Table of band gaps for crystals that contain oxygen

The following table reports calculated band gaps for 9 crystals that contain oxygen. The calculations were made with HSE03, and VASP 6.6.1 was used throughout. These calculations start from structures that had been relaxed with r2SCAN. The mean atomic mass given in the table is determined by the composition alone and does not derive from the calculations.

```
crystal,structure,band gap (eV),mean atomic mass (u)
Na2CO3,P6_3/mmc,4.89,17.66
TiGe2O6,C222,5.66,32.12
ScNbO4,P-4m2,2.98,33.64
Sr2VInO6,P4/mmm,0.00,43.70
SrAl2PbO6,P4/mmm,0.00,44.48
LaScO3,P3m1,4.85,46.37
Ba2NbRuO6,P4/mmm,0.00,56.46
BaSrZrHfO6,P4/mmm,4.59,59.07
LaLuO3,P3m1,5.38,72.38
```

Of the crystals listed, 3 contain strontium. Their mean band gap is 1.53 eV, compared with 3.96 eV for the others. No clear relation between the mean atomic mass and the band gap can be discerned in this table.